We compute the density, mean nearest-neighbour distance and maximum zone-centre phonon frequency without LO shift of 14 crystals that contain zirconium with PET-OMat-S, using UPET, and collect the results in the table below. We derive the mean atomic mass from each formula, independently of the calculations.

| crystal | structure | mean atomic mass (u) | density (g/cm³) | mean nearest-neighbour distance (Å) | max. phonon at Γ, no LO shift (cm⁻¹) |
|---|---|---|---|---|---|
| ZrGe2O6 | C222 | 37 | 3.10 | 1.78 | 960 |
| ZrTiO4 | C2/m | 34 | 4.11 | 1.92 | 827 |
| Zr3Ge3N8 | R-3m | 43 | 5.87 | 2.06 | 805 |
| Zr2HfVO8 | Pmm2 | 45 | 6.77 | 2.04 | 663 |
| ZrNb2Mo3N6 | P3m1 | 54 | 8.26 | 2.17 | 607 |
| ZrNbMo2N4 | P2/m | 54 | 8.24 | 2.20 | 565 |
| ZrHf3N4 | R-3m | 85 | 12.03 | 2.26 | 512 |
| ZrTiSi2 | Pmc2_1 | 49 | 4.93 | 2.55 | 416 |
| Zr2TiTaSi4 | Pmm2 | 65 | 6.38 | 2.67 | 387 |
| ZrO | rock salt | 54 | 7.30 | 2.30 | 385 |
| ZrTi2NbSi4 | Cmmm | 49 | 5.09 | 2.63 | 384 |
| Zr2NiRuSi2 | R-3m | 66 | 6.25 | 2.52 | 287 |
| ZrHfGe2 | Immm | 104 | 8.99 | 2.75 | 240 |
| ZrNbNi2 | Pm | 75 | 7.97 | 2.60 | 238 |

The density ranges from 3.10 g/cm³ for ZrGe2O6 to 12.03 g/cm³ for ZrHf3N4. A higher density mostly goes with a higher mean atomic mass in this set.

The trend does not hold for ZrNb2Mo3N6 and Zr2NiRuSi2. Although the density of ZrNb2Mo3N6 is higher (8.26 g/cm³ against 6.25 g/cm³), its mean atomic mass is lower (54 u against 66 u). Density is the mean atomic mass divided by the volume per atom. In Zr2NiRuSi2 each atom occupies 17.64 Å³, against 10.87 Å³ in ZrNb2Mo3N6, and this more than compensates for the heavier atoms, so Zr2NiRuSi2 is the less dense crystal. For the 3 entries that contain hafnium, the average density comes to 9.26 g/cm³, while the remaining entries average 6.14 g/cm³.